# Calculated substitution energy, distance to the site's neighbours and change in volume per atom of gallium-doped crystals

Listed below are the substitution energy, distance to the site's neighbours and change in volume per atom of 11 gallium-doped crystals. All values are calculated, with LDA as the method and GPAW as the program.

```
crystal    crystal structure                                                               defect  substitution energy (eV)  mean distance to neighbours (Å)  change in volume (%)
SiC                     R-3m                                           Ga-doped, cell of 28 atoms                     1.437                           2.0289                   1.0
SiGe                      Cm                                           Ga-doped, cell of 36 atoms                     0.356                           2.3905                   0.4
Si3Ge                   P3m1                                           Ga-doped, cell of 36 atoms                     0.410                           2.3916                   0.3
Si2Ge                   P3m1                                           Ga-doped, cell of 24 atoms                     0.376                           2.4041                   0.5
Si7Ge3                   R3m                                           Ga-doped, cell of 30 atoms                     0.324                           2.4068                   0.4
Si3Ge3Sn2               P3m1                                           Ga-doped, cell of 32 atoms                    -0.203                           2.4376                   0.1
Ge                      Ia-3                                           Ga-doped, cell of 32 atoms                    -0.071                           2.4562                  -0.3
Ge6SnPb                 P3m1                                           Ga-doped, cell of 32 atoms                    -0.245                           2.4971                  -0.3
BaAl4                 I4/mmm  Ga-doped, +1.5% biaxial strain in the (001) plane, cell of 25 atoms                    -0.359                           2.6516                  -0.3
LiCd                   Fd-3m                                           Ga-doped, cell of 32 atoms                     0.322                           2.7816                   0.1
InMo3Se3              P6_3/m                                           Ga-doped, cell of 28 atoms                     0.276                           3.3004                  -1.7
```

Crystals with a larger change in volume per atom tend to have a higher substitution energy as well, although the relation is not strict. One departure from the trend concerns Ga-doped Si3Ge3Sn2 and Ga-doped InMo3Se3. With a change in volume per atom of 0.1 %, Ga-doped Si3Ge3Sn2 lies above Ga-doped InMo3Se3 at -1.7 %, but its substitution energy, -0.203 eV, is lower than that of Ga-doped InMo3Se3, 0.276 eV.